For 8 crystals that contain iridium, electron–phonon coupling constant, density and phonon-limited resistivity at 300 K were calculated with PBEsol, using the unnamed plane-wave code. The results are tabulated below.

| crystal | structure | electron–phonon coupling λ | density (g/cm³) | resistivity from phonons at 300 K (μΩ cm) |
|---|---|---|---|---|
| IrRu | P4/nmm | 0.534 | 17.778 | 7 |
| IrO2 | rutile | 0.156 | 11.809 | 8 |
| IrRuO4 | P-42_1m | 0.220 | 9.518 | 14 |
| In2Ir | I4/mcm | 0.632 | 11.891 | 18 |
| LaIr2Si2 | I4/mmm | 0.365 | 11.168 | 22 |
| IrW7 | Pm-3 | 0.705 | 19.669 | 30 |
| Al5Ir | I4/mcm | 0.337 | 5.494 | 42 |
| Ta7Ir | Pm-3 | 0.735 | 17.476 | 59 |

At the top of the density range is IrW7 with 19.669 g/cm³. At the bottom is Al5Ir with 5.494 g/cm³. A larger electron–phonon coupling constant generally goes with a higher density, though not in every case. The tendency does not hold for Al5Ir and IrO2. Despite a larger electron–phonon coupling constant (0.337 against 0.156), Al5Ir has a lower density, 5.494 g/cm³ against 11.809 g/cm³.